### Values of formation energy and mean nearest-neighbour distance in crystals that contain manganese

The table lists the formation energy and mean nearest-neighbour distance of 15 crystals that contain manganese, calculated with MACE-MPA-0 in MACE. The mean atomic mass is not a result of the calculations. It follows from the formula.

| crystal | structure | formation energy (eV/atom) | mean atomic mass (u) | mean nearest-neighbour distance (Å) |
|---|---|---|---|---|
| MnAl | CsCl type | -0.2765 | 41.0 | 2.57 |
| MnAl2Ni | P4/mmm | -0.4799 | 41.9 | 2.53 |
| Mn2PCl | P-6m2 | -0.4048 | 44.1 | 2.46 |
| MnAlNi6 | P4/mmm | -0.2673 | 54.3 | 2.52 |
| MnFe2Co | P-6m2 | 0.0615 | 56.4 | 2.46 |
| MnFe4Co6Ni4Pd | Fmmm | -0.0020 | 60.8 | 2.51 |
| MnGe | P2_13 | -0.1612 | 63.8 | 2.42 |
| ZrVMn | Imma | -0.2069 | 65.7 | 2.60 |
| ZrMn2 | cubic Laves | -0.2392 | 67.0 | 2.64 |
| Mn2Ru3 | Immm | 0.0502 | 82.6 | 2.62 |
| Mn2AlAu | P4/mmm | -0.0934 | 83.5 | 2.68 |
| Mn5ZnIr2 | Amm2 | -0.1126 | 90.6 | 2.61 |
| MnFeTe2 | P-3m1 | -0.0215 | 91.5 | 2.72 |
| MnAg7As4 | P-42m | 0.1133 | 92.5 | 2.58 |
| MnFePdPt | P4mm | -0.1711 | 103.1 | 2.67 |

MnFeTe2 marks the upper end of the mean nearest-neighbour distance range with 2.72 Å, and MnGe the lower end with 2.42 Å. Crystals with a larger mean nearest-neighbour distance tend to have a higher mean atomic mass as well.

MnAl and MnGe do not follow this: MnAl has the larger mean nearest-neighbour distance (2.57 Å against 2.42 Å), but its mean atomic mass is lower (41.0 u against 63.8 u). With almost equal mean nearest-neighbour distances, 2.57 Å and 2.58 Å, MnAl and MnAg7As4 still differ clearly in mean atomic mass: 41.0 u against 92.5 u.